### Computed shear modulus, transverse speed of sound, formation energy and density of crystals that contain rhenium

For 8 crystals that contain rhenium, the table gives the shear modulus, transverse speed of sound, formation energy and density as calculated with MACE-MPA-0. The calculations were run in MACE.

| crystal | structure | shear modulus (GPa) | transverse speed of sound (km/s) | formation energy (eV/atom) | density (g/cm³) |
|---|---|---|---|---|---|
| MnReSb8 | P1 | 27.58 | 1.911 | 0.1296 | 7.554 |
| Re3MoSb2S4 | Pm | 43.95 | 2.200 | -0.2650 | 9.082 |
| MgHfFe2Re2 | Pm | 68.19 | 2.358 | -0.0729 | 12.268 |
| ReW | Cmmm | 114.27 | 2.393 | 0.1301 | 19.958 |
| TiNb2Re | P2/m | 62.81 | 2.460 | -0.1609 | 10.380 |
| TaNbRe2 | C2/m | 123.51 | 2.738 | -0.1769 | 16.476 |
| ReMo4 | C2/m | 112.70 | 3.038 | 0.0287 | 12.210 |
| ReMoB2 | I-4m2 | 162.64 | 3.629 | -0.3356 | 12.348 |

On the whole, the density tends to be higher where the shear modulus is higher. ReMoB2 and ReW go against this. The shear modulus of ReMoB2 is higher (162.64 GPa against 114.27 GPa), but its density is lower than that of ReW (12.348 g/cm³ against 19.958 g/cm³). ReW and ReMo4 are a useful pair here: almost the same shear modulus (114.27 GPa versus 112.70 GPa), but a clearly different density (19.958 g/cm³ versus 12.210 g/cm³). ReMoB2 has the highest shear modulus in the table, 162.64 GPa, and MnReSb8 the lowest, 27.58 GPa.